Fermi velocities of crystals of space group I4/mmm

Below are the Fermi velocities of 10 crystals of space group I4/mmm. The values are results of LDA calculations carried out with FLEUR. Before the calculations, the structures were relaxed using PBE. The mean atomic mass is not a result of the calculations. It follows directly from the chemical formula.

```
crystal  mean atomic mass (u)  mean Fermi velocity (×10⁵ m/s)
Ag                     107.87                            13.8
Al2Ga                   41.23                            13.1
Al2In                   56.26                            12.1
SiGe2                   57.78                            11.0
LiAl3                   21.97                            10.7
NbW2                   153.53                             8.0
NbMo2                   94.94                             7.6
HfSi2                   78.22                             5.2
WGe2                   109.70                             4.6
VAl3                    32.97                             2.1
```

No clear relation between the mean atomic mass and the Fermi velocity can be seen in this table. The Fermi velocity is highest for Ag (13.8 ×10⁵ m/s) and lowest for VAl3 (2.1 ×10⁵ m/s). For Ag and WGe2, the mean atomic mass is nearly the same (107.87 u, 109.70 u), whereas the Fermi velocity is 13.8 ×10⁵ m/s for Ag and 4.6 ×10⁵ m/s for WGe2.